Calculated elastic constant C11, Debye temperature and Grüneisen parameter for crystals that contain zirconium

The table below lists the elastic constant C11, Debye temperature and Grüneisen parameter of 11 crystals that contain zirconium, calculated with PET-OMAD-S in UPET.

| crystal | structure | C11 (GPa) | elastic Debye temperature (K) | Grüneisen parameter at 300 K |
|---|---|---|---|---|
| Zr2HfC3 | I4/mmm | 417 | 579.7 | 1.19 |
| ZrAg | P4/nmm | 138 | 285.3 | 1.70 |
| ZrTiO4 | I4_1/amd | 328 | 503.3 | 0.72 |
| YZr3B8 | P6/mmm | 482 | 854.2 | 1.32 |
| ZrMoC2 | P-6m2 | 477 | 649.5 | 1.74 |
| ZrPdGe | half-Heusler | 170 | 298.9 | 1.47 |
| ZrTiN2 | R-3m | 412 | 684.9 | 1.84 |
| ZrHfN2 | P-6m2 | 445 | 545.3 | 2.03 |
| ZrTe | WC type | 144 | 331.9 | 1.55 |
| Zr4CN3 | Pm-3m | 504 | 637.4 | 1.66 |
| ZrS | WC type | 228 | 509.9 | 1.45 |

- Debye temperature and elastic constant C11 follow each other loosely: the crystals with a higher Debye temperature are mostly those with a higher elastic constant C11.
- A counterexample is given by ZrTiN2 and ZrHfN2. Although ZrTiN2 has the higher Debye temperature (684.9 K against 545.3 K), a lower elastic constant C11 is obtained for it (412 GPa against 445 GPa).
- The highest Debye temperature in the table is found for YZr3B8 (854.2 K), and the lowest Debye temperature for ZrAg (285.3 K).